For each of 10 copper-doped crystals, the change in volume per atom and distance to the site's neighbours were calculated with PET-MAD-S 1.6, using UPET, and are entered in the table.

```
crystal      crystal structure                      defect  change in volume (%)  mean distance to neighbours (Å)
Ni3PtSi8                P4/mmm  Cu-doped, cell of 24 atoms                   2.3                            2.411
Ta2Si                   I4/mcm  Cu-doped, cell of 24 atoms                   0.2                            2.611
Li3Ag3BrCl5               P3m1  Cu-doped, cell of 36 atoms                  -1.5                            2.624
ZrRu                 CsCl type  Cu-doped, cell of 32 atoms                   0.4                            2.829
Zr3Au                    Pm-3n  Cu-doped, cell of 32 atoms                  -0.5                            3.056
MgSc                 CsCl type  Cu-doped, cell of 32 atoms                  -2.0                            2.946
Mg3Bi2                   P-3m1  Cu-doped, cell of 30 atoms                  -1.4                            3.074
CdHgTeSe                  P3m1  Cu-doped, cell of 36 atoms                  -2.0                            2.525
LiZn3                 P6_3/mmc  Cu-doped, cell of 24 atoms                  -1.3                            2.669
SnPb5Se2S4                  Cm  Cu-doped, cell of 36 atoms                  -1.2                            2.814
```

Plotted against the distance to the site's neighbours, the change in volume per atom would show no clear pattern for these entries. The largest distance to the site's neighbours in the table is that of Cu-doped Mg3Bi2 (3.074 Å), the smallest that of Cu-doped Ni3PtSi8 (2.411 Å).